### Calculated minimum direct gap, lattice parameter a and effective electron mass of crystals of space group Imma that contain oxygen

I used VASP 6.6.1 with r2SCAN to calculate the minimum direct gap, lattice parameter a and effective electron mass of 16 crystals of space group Imma that contain oxygen. The table collects the results. The column with the mean atomic mass is taken from the formula, not from the calculations. Not all of the crystals here are known to be makeable, and calculations of this kind do not decide it. Some exist only on paper.

| crystal | minimum direct gap (eV) | a (Å) | mean atomic mass (u) | electron mass (mₑ) |
|---|---|---|---|---|
| LaAlO3 | 4.31 | 5.36 | 43 | 0.618 |
| MgZnSiO4 | 3.95 | 5.69 | 26 | 0.356 |
| Zn2SnO4 | 1.55 | 6.01 | 45 | 0.240 |
| BaTi2SnO7 | 1.70 | 6.92 | 42 | 0.475 |
| Sr3SiO | 0.41 | 7.12 | 61 | 0.137 |
| Mg2SnO4 | 3.44 | 6.04 | 33 | 0.327 |
| YAlO3 | 4.95 | 5.20 | 33 | 0.775 |
| SrSnO3 | 2.54 | 5.73 | 51 | 0.332 |
| MgAlInO4 | 3.38 | 5.92 | 33 | 0.324 |
| BaPbO3 | 0.30 | 6.05 | 79 | 0.543 |
| LiPTeO6 | 2.76 | 6.35 | 29 | 0.521 |
| AlInO3 | 2.58 | 5.25 | 38 | 0.308 |
| Cd2SnO4 | 0.82 | 6.43 | 58 | 0.199 |
| SrTiO3 | 2.30 | 5.53 | 37 | 0.618 |
| ScAlO3 | 4.00 | 5.12 | 24 | 1.623 |
| BaZrTi2O7 | 2.88 | 6.94 | 40 | 0.894 |

- In this table the largest minimum direct gap belongs to YAlO3, with 4.95 eV, and the smallest minimum direct gap to BaPbO3, with 0.30 eV.
- Crystals with a higher mean atomic mass mostly have a smaller minimum direct gap.
- The tendency does not hold for LaAlO3 and LiPTeO6. The mean atomic mass of LaAlO3 is higher (43 u against 29 u), but its minimum direct gap (4.31 eV) is larger than that of LiPTeO6 (2.76 eV).
- The tendency likewise fails for YAlO3 and MgZnSiO4. With 33 u, YAlO3 has the higher mean atomic mass of the two (MgZnSiO4: 26 u), and still its minimum direct gap of 4.95 eV is larger than the 3.95 eV of MgZnSiO4.
- For ScAlO3 4.00 eV, YAlO3 4.95 eV, LaAlO3 4.31 eV, I find the minimum direct gap going up at some steps and down at others.